Table of computed minimum optical phonon frequency, lattice parameter a and Young's modulus for crystals of space group Pm that contain platinum

The table below lists the minimum optical phonon frequency, lattice parameter a and Young's modulus of 7 crystals of space group Pm that contain platinum. All values were calculated with SevenNet-l3i5 in SevenNet 0.13.0.

```
crystal      min. optical phonon at Γ (cm⁻¹)   a (Å)  Young's modulus (GPa)
Ni3PtSi2Pb2                               52  5.7694                     71
CoPt3Ge4                                  43  5.6108                     82
Ni3PtSi2Sn2                               81  6.0603                     88
NiPt3Si3Ge                                33  5.4897                     94
Ni3PtSi2Ge2                               84  5.3083                    118
Co2Pt2Si3Ge                               42  5.4337                    128
Al4Ni3Pt                                 111  5.1076                    138
```

- Of all the entries, Ni3PtSi2Sn2 shows the largest lattice parameter a (6.0603 Å), while Al4Ni3Pt shows the smallest lattice parameter a (5.1076 Å).
- The lattice parameter a and the Young's modulus vary largely in opposite directions: a larger lattice parameter a usually coincides with a lower Young's modulus.
- One deviation concerns Ni3PtSi2Sn2 and Ni3PtSi2Pb2. The lattice parameter a is larger for Ni3PtSi2Sn2, at 6.0603 Å against 5.7694 Å, but the Young's modulus of Ni3PtSi2Sn2, 88 GPa, is higher than that of Ni3PtSi2Pb2, 71 GPa.